### Lattice parameter a and density of crystals of the Cu3Au type

This table reports the lattice parameter a and density of 9 crystals of the Cu3Au type, calculated with r2SCAN using VASP 6.6.1. The mean atomic mass is not a calculated result but follows directly from the chemical formula.

| crystal | a (Å) | density (g/cm³) | mean atomic mass (u) |
|---|---|---|---|
| Pt3Ge | 3.936 | 17.910 | 164.47 |
| ScPt3 | 3.984 | 16.552 | 157.55 |
| Rh3Ir | 3.816 | 14.974 | 125.24 |
| Ba3Ca | 6.238 | 3.093 | 113.02 |
| Fe3Pt | 3.743 | 11.483 | 90.65 |
| Ca3Pb | 5.047 | 4.230 | 81.86 |
| ZrGa3 | 4.092 | 7.281 | 75.10 |
| Co3Mo | 3.563 | 10.015 | 68.19 |
| Ti3Rh | 3.995 | 6.421 | 61.63 |

With 17.910 g/cm³, Pt3Ge shows the highest density in the table, while the lowest density, 3.093 g/cm³, belongs to Ba3Ca. There is a general tendency for the density to be lower where the lattice parameter a is larger. An exception is Pt3Ge: its lattice parameter a (3.936 Å) is larger than that of Co3Mo (3.563 Å), yet its density, 17.910 g/cm³, is higher than that of Co3Mo (10.015 g/cm³). A further counterexample is given by ScPt3 relative to Fe3Pt. Here the larger lattice parameter a belongs to ScPt3 (3.984 Å vs. 3.743 Å), and yet ScPt3 has a higher density, 16.552 g/cm³ as opposed to 11.483 g/cm³. On average, crystals that contain platinum (3 of them) show a density of 15.315 g/cm³, and the others one of 7.669 g/cm³. The crystals Pt3Ge and Ti3Rh have almost the same lattice parameter a, 3.936 Å and 3.995 Å, but clearly different values of density, 17.910 g/cm³ and 6.421 g/cm³.